## Density, volume per atom and maximum atomic spin moment of crystals of space group P-62m

Below are the density, volume per atom and maximum atomic spin moment of 6 crystals of space group P-62m. They were calculated with VASP, using r2SCAN. The mean atomic mass required no calculation. It was determined from the formula of each crystal.

```
crystal  density (g/cm³)  mean atomic mass (u)  volume per atom (Å³)  max. spin moment of an atom (μB)
La3VO6             4.650                  56.4                  20.1                              1.76
Y3CoO6             4.164                  42.2                  16.8                              2.96
Y3TiO6             3.985                  41.1                  17.1                              0.67
Y3CrO6             4.070                  41.5                  16.9                              2.77
Y3MnO6             4.094                  41.8                  16.9                              3.65
MnFeSb             7.866                  77.5                  16.4                              3.70
```

The largest volume per atom was found for La3VO6, at 20.1 Å³. The smallest volume per atom belonged to MnFeSb, at 16.4 Å³. Crystals with a larger volume per atom mostly had a smaller maximum atomic spin moment. One exception was La3VO6: its volume per atom was larger than that of Y3TiO6 (20.1 Å³ against 17.1 Å³), yet its maximum atomic spin moment was larger (1.76 μB against 0.67 μB).